### Crystals of three elements compared by volume per atom and maximum zone-centre phonon frequency without LO shift

The following table gives calculated volume per atom and maximum zone-centre phonon frequency without LO shift for 19 crystals of three elements. The calculations used PET-OMat-S and were carried out in UPET 0.3.1.

```
crystal,volume per atom (Å³),"max. phonon at Γ, no LO shift (cm⁻¹)"
CoPdSi2 (P2_1),12.6,353
InCuTe2 (P-4m2),31.2,169
SiPN3 (Amm2),11.0,1114
TaCr5N6 (P-6m2),8.6,655
Mg2CdSe3 (P-3m1),21.9,301
In5Sb3As2 (I-4m2),33.7,194
Li2AgSb (Cmcm),20.8,350
TaW2O8 (Amm2),12.2,873
BaZrNi10 (P6/mmm),13.8,342
CuAg5Sn2 (Pmm2),18.7,147
TiAl6Mo (P4/mmm),15.4,368
TaNbW2 (P4/mmm),17.1,232
CoNi2Cu (F-43m),11.1,262
MnAs2O6 (P-31m),11.0,698
Mg3Al2Pd3 (Pmm2),16.5,344
Al2CoO4 (spinel),9.8,744
OsBC (P-6m2),9.5,1175
Ti2CuRh (P4/mmm),14.7,276
ZrRuN2 (R-3m),10.7,595
```

In most rows, a larger volume per atom is paired with a lower maximum zone-centre phonon frequency without LO shift. Treat this as a tendency, not a rule. Li2AgSb and CoNi2Cu go against this tendency. The volume per atom of Li2AgSb (20.8 Å³) is larger than that of CoNi2Cu (11.1 Å³), yet its maximum zone-centre phonon frequency without LO shift (350 cm⁻¹) is higher than the maximum zone-centre phonon frequency without LO shift of CoNi2Cu (262 cm⁻¹). The 3 crystals that contain nitrogen have a mean volume per atom of 10.1 Å³. The others average 16.9 Å³.